### Calculated mean nearest-neighbour distance, lattice parameter c and density for crystals of space group P-4m2 that contain bismuth

Listed below are the mean nearest-neighbour distance, lattice parameter c and density of 8 crystals of space group P-4m2 that contain bismuth. All values were calculated with LDA using GPAW 26.7.0.

\begin{tabular}{lrrr}
\hline
crystal & mean nearest-neighbour distance (Å) & c (Å) & density (g/cm³) \\
\hline
CdPbBi2 & 3.165 & 4.84 & 10.8 \\
CdGeBi2 & 2.965 & 5.58 & 9.4 \\
CdSiBi2 & 2.912 & 5.64 & 8.8 \\
Tl2BiSb & 2.864 & 6.64 & 8.4 \\
In2BiSb & 2.811 & 6.52 & 6.7 \\
AlInBi2 & 2.767 & 6.42 & 6.9 \\
GaInBi2 & 2.759 & 6.45 & 7.5 \\
Al2BiSb & 2.669 & 6.19 & 5.4 \\
\hline
\end{tabular}

A mean nearest-neighbour distance of 3.165 Å is calculated for CdPbBi2, the largest value in the table. The smallest, 2.669 Å, belongs to Al2BiSb. The density mostly increases along with the mean nearest-neighbour distance. This does not hold for In2BiSb and GaInBi2. The mean nearest-neighbour distance of In2BiSb is larger, 2.811 Å against 2.759 Å, while its density is lower, 6.7 g/cm³ against 7.5 g/cm³.